For 14 crystals of space group P3m1 that contain sulfur, the lattice parameter a and elastic constant C13 were computed with PBEsol. The program used was VASP. The table summarises the results.

\begin{tabular}{lrr}
\hline
crystal & a (Å) & C13 (GPa) \\
\hline
BeSnS2 & 3.5291 & 6 \\
Pb4TeSeS2 & 5.0955 & 17 \\
Cd3Te2S & 4.4364 & 32 \\
Hg6Te3Se2S & 4.4498 & 32 \\
MgCd2TeS2 & 4.2366 & 35 \\
MgZn2TeS2 & 4.0382 & 37 \\
CdHgSeS & 4.2380 & 40 \\
Cd4SeS3 & 4.1728 & 43 \\
Cd6SeS5 & 4.1589 & 43 \\
Zn3Cd3SeS5 & 3.9772 & 46 \\
BaHfS3 & 4.4329 & 48 \\
SrHfS3 & 4.3658 & 50 \\
MgCdSnS3 & 3.8554 & 55 \\
CaHfS3 & 4.2998 & 56 \\
\hline
\end{tabular}

The lattice parameter a does not follow the elastic constant C13 in any clear way here. It should be kept in mind that such calculations cannot show whether every one of these crystals can be made, and some of them exist only on paper.